We calculated the change in volume per atom, density of states near the Fermi level and distance to the site's neighbours of 15 point defects in crystals that contain nitrogen with PBEsol, using Quantum ESPRESSO 7.5, and collected the results in the table below.

```
crystal	crystal structure	defect	change in volume (%)	DOS within 0.4 eV of the Fermi level (states/eV per atom)	mean distance to neighbours (Å)
Hf2Ti3N5	Immm	20% Se	17.76	0.52	2.68
Hf4N3	I4/mmm	25% Bi	10.63	0.54	2.51
ZrHfN2	Pmma	Cl-doped, cell of 32 atoms	2.84	0.27	2.45
WMoN2	P6_3/mmc	25% O	13.29	0.46	2.40
VWN2	P-6m2	25% O	5.30	0.41	2.33
Hf2CN	R-3m	25% Zr, −0.5% biaxial strain in the (0001) plane	0.61	0.24	2.32
Hf3NbN4	Pm-3m	O-doped, cell of 32 atoms	0.03	0.37	2.30
YSc6N7	R-3m	14.3% O	-0.37	0.14	2.29
Ti4CN3	Pm-3m	F-doped, cell of 32 atoms	1.06	0.40	2.27
HfTiN2	P3m1	5.56% O	0.19	0.36	2.27
ScZr2CN2	P3m1	12.5% Nb	-1.27	0.23	2.25
Hf3TiN4	Pmmm	W-doped, cell of 32 atoms	-0.96	0.34	2.22
W4Mo3N7	P-6m2	16.7% Nb	0.50	0.50	2.21
B3AsN2	P3m1	Se-doped, cell of 24 atoms	0.12	0.14	2.04
TaNbN2	P-6	11.1% W	-0.24	0.16	2.00
```

Across the table, the distance to the site's neighbours and the change in volume per atom mostly increased together. The tendency did not hold for YSc6N7 with 14.3% O compared with W4Mo3N7 with 16.7% Nb: with a larger distance to the site's neighbours (2.29 Å against 2.21 Å), YSc6N7 with 14.3% O had a smaller change in volume per atom, -0.37 % against 0.50 %. Among these crystals, the change in volume per atom was largest for Hf2Ti3N5 with 20% Se, with 17.76 %, and smallest for ScZr2CN2 with 12.5% Nb, with -1.27 %.